Below are the substitution energy and change in volume per atom of 17 point defects in crystals that contain copper. None of these values is measured: each was calculated with PBEsol, using the unnamed plane-wave code.

| crystal | crystal structure | defect | substitution energy (eV) | change in volume (%) |
|---|---|---|---|---|
| CuAg2PSe4 | I-4 | Si-doped, cell of 40 atoms | -1.0 | 0.015 |
| V3Cu2 | I4/mmm | Pd-doped, cell of 25 atoms | -0.7 | 1.050 |
| Al6Cu5Ir | Pmmm | Li-doped, cell of 24 atoms | 0.0 | 0.454 |
| Cu2GeS3 | Imm2 | Cd-doped, cell of 30 atoms | 0.1 | 3.034 |
| Cu3AsSe4 | I-42m | I-doped, cell of 32 atoms | 0.2 | 1.821 |
| CuRh2Se4 | spinel | I-doped, cell of 28 atoms | 0.3 | 1.905 |
| Cu3Pd | Cu3Au type | Ag-doped, cell of 32 atoms | 0.5 | 0.492 |
| ZnCuS2 | P3m1 | Au-doped, +2% biaxial strain in the (0001) plane, cell of 36 atoms | 0.7 | 0.781 |
| HfCu2Se3 | C2/m | P-doped, cell of 24 atoms | 0.8 | -1.792 |
| CuBSe2 | I-42d | Cl-doped, cell of 32 atoms | 0.8 | 1.081 |
| Al3Cu2 | P-3m1 | Ge-doped, cell of 30 atoms | 0.9 | 0.856 |
| CdCu2GeS4 | Pmn2_1 | Br-doped, cell of 32 atoms | 1.0 | 2.398 |
| Cu2ZnSnS4 | I-4 | Rh-doped, cell of 32 atoms | 1.2 | -2.284 |
| Al2CuRu | P4/mmm | Sn-doped, cell of 32 atoms | 1.3 | 1.699 |
| AlCu2BS4 | I-4 | Zn-doped, cell of 32 atoms | 1.3 | 0.141 |
| GaCuHg2Se4 | I-42m | Sb-doped, cell of 32 atoms | 1.5 | 1.862 |
| Sr2Cu3O5 | Cmmm | N-doped, cell of 40 atoms | 3.5 | 0.062 |

Of the crystals in the table, N-doped Sr2Cu3O5 has the highest substitution energy (3.5 eV) and Si-doped CuAg2PSe4 the lowest substitution energy (-1.0 eV). For this set of crystals, the substitution energy neither rises nor falls consistently with the change in volume per atom. The defect energies are for neutral defects, with atoms exchanged with the pure elements.